The following table collects effective hole mass, effective electron mass and minimum direct gap for 6 crystals of three elements. These are calculated values, obtained with vdW-DF-cx using VASP. These calculations start from structures that had been relaxed with rVV10, not with the method used for the values themselves.

| crystal | hole mass (mₑ) | electron mass (mₑ) | minimum direct gap (eV) |
|---|---|---|---|
| GePbO2 (P4/nmm) | 1.1 | 0.332 | 1.59 |
| ZnSn3O4 (P4mm) | 0.9 | 0.575 | 1.64 |
| MgSn3O4 (P4mm) | 1.0 | 0.493 | 1.79 |
| CdSn3O4 (P4mm) | 1.0 | 1.030 | 1.29 |
| GeSn3O4 (P4mm) | 1.7 | 0.292 | 1.58 |
| In2ICl (Amm2) | 0.3 | 0.261 | 1.29 |

Of all the crystals listed, CdSn3O4 has the largest effective electron mass, at 1.030 mₑ. The smallest effective electron mass belongs to In2ICl, at 0.261 mₑ. In this table the effective electron mass and the minimum direct gap show no clear relation to each other.